The following table presents calculated values of the densities of states near the Fermi level for 11 crystals that contain tin. The calculations were performed in VASP with TPSS. The crystal structures used in these calculations had previously been relaxed with PBE. Unlike the other columns, the mean atomic mass is not calculated but is determined by the formula alone.

```
crystal      structure  mean atomic mass (u)  DOS within 0.2 eV of the Fermi level (states/eV per atom)
MgSn3S4           R-3m                 63.58                                                        0.0
Si3GeSnC3         Pmm2                 38.95                                                        0.2
GeSn2Pb2           R3m                144.89                                                        0.2
SiSn2C             R3m                 69.38                                                        0.2
Ag4Sn             Ccce                110.04                                                        0.4
CaSn              Cmcm                 79.39                                                        0.5
In3CoAg2Sn2         Pm                107.07                                                        0.5
SnPb             I-4m2                162.95                                                        0.6
LiNi2Sn        Heusler                 60.76                                                        0.6
CuSnO3             R-3                 46.05                                                        0.9
Nb3V3GeSn         Pmm2                 77.86                                                        1.3
```

Of the crystals in the table, Nb3V3GeSn has the highest density of states near the Fermi level (1.3 states/eV per atom) and MgSn3S4 the lowest (0.0 states/eV per atom). Within this table, the mean atomic mass and the density of states near the Fermi level show no clear relation to each other. With values of 79.39 u and 77.86 u, CaSn and Nb3V3GeSn are nearly alike in mean atomic mass, whereas their density of states near the Fermi level of 0.5 states/eV per atom and 1.3 states/eV per atom sets them clearly apart.